# Results for crystals of four elements: maximum atomic spin moments

The table below lists the maximum atomic spin moments of 7 crystals of four elements, calculated with PW91 in VASP. The crystal structures used in these calculations had previously been relaxed with PBE. The mean atomic mass requires no calculation, since it is determined by the formula alone.

```
crystal	structure	mean atomic mass (u)	max. spin moment of an atom (μB)
La2MnAlO6	P4/mmm	46	3.1
MnCo9PdPt	P3m1	74	2.9
Mn3Co3AsP2	P-62m	53	2.8
Ca2TiMnO6	P4/mmm	28	2.6
Sr2ZrRuO6	P4/mmm	46	1.1
Sc2Ni2N3Cl3	P-6m2	36	1.0
CoNi3Au2Sn2	Fmmm	108	0.4
```

Among these crystals, La2MnAlO6 has the largest maximum atomic spin moment, at 3.1 μB, and CoNi3Au2Sn2 the smallest, at 0.4 μB. The mean atomic mass and the maximum atomic spin moment show no clear relation in this table. Averaged over the 4 crystals that contain manganese, the maximum atomic spin moment is 2.9 μB. For the remaining crystals the mean is 0.8 μB.